For 6 crystals of space group P3m1, we calculated the degree of spin polarisation near the Fermi level and maximum atomic spin moment with LDA, using CP2K, and collect the results in the following table. No calculation is needed for the mean atomic mass, which follows from the formula.

| crystal | degree of spin polarisation (%) | mean atomic mass (u) | max. spin moment of an atom (μB) |
|---|---|---|---|
| VGe2SbTe5 | 90 | 106 | 2.56 |
| VMoTe2Se2 | 32 | 93 | 0.85 |
| CoNiSbI | 33 | 92 | 1.77 |
| V2Se3S | 14 | 62 | 0.60 |
| NiCu | 63 | 61 | 0.44 |
| Co2Ni2SiGe | 9 | 56 | 0.11 |

In most cases, a larger maximum atomic spin moment goes together with a higher degree of spin polarisation near the Fermi level. A comparison of VMoTe2Se2 with NiCu runs against this tendency: VMoTe2Se2 has a larger maximum atomic spin moment (0.85 μB against 0.44 μB), and yet its degree of spin polarisation near the Fermi level, 32 %, is lower than the 63 % of NiCu.